The workflow computed density, formation energy and volume per atom for 9 crystals of three elements. It used r2SCAN as the method and VASP 6.6.1 as the program. The results are collected in the following table. The mean atomic mass is fixed by the composition. The calculations play no part in it.

| crystal | structure | mean atomic mass (u) | density (g/cm³) | formation energy (eV/atom) | volume per atom (Å³) |
|---|---|---|---|---|---|
| InCoSn2 | P-6m2 | 102.79 | 7.79 | 0.1176 | 21.9 |
| Y2Ga8Cu | P4/mmm | 72.65 | 6.57 | −0.4165 | 18.4 |
| Ge2SnN4 | Pm | 45.71 | 5.50 | −0.0122 | 13.8 |
| LiRu6P4 | P-6m2 | 67.02 | 8.26 | −0.5688 | 13.5 |
| TaNb5N6 | P3m1 | 60.79 | 7.71 | −0.9475 | 13.1 |
| ZrTiN2 | C2 | 41.78 | 6.37 | −1.9241 | 10.9 |
| AlBiO3 | cubic perovskite | 56.79 | 8.89 | −2.2472 | 10.6 |
| TaAlO4 | P-4m2 | 45.32 | 7.65 | −3.0143 | 9.8 |
| Ti3CN2 | Cmcm | 30.60 | 5.23 | −1.7000 | 9.7 |

Of all crystals in the table, InCoSn2 has the largest volume per atom, with 21.9 Å³. Ti3CN2 has the smallest, with 9.7 Å³. As a rule, the formation energy is higher in crystals whose volume per atom is larger. The tendency does not hold for every pair. For AlBiO3, the volume per atom is larger than for Ti3CN2 (10.6 Å³ and 9.7 Å³), but the formation energy is lower (−2.2472 eV/atom and −1.7000 eV/atom). TaAlO4 and Ti3CN2 stand close together in volume per atom, at 9.8 Å³ and 9.7 Å³. In formation energy they are clearly apart, at −3.0143 eV/atom and −1.7000 eV/atom.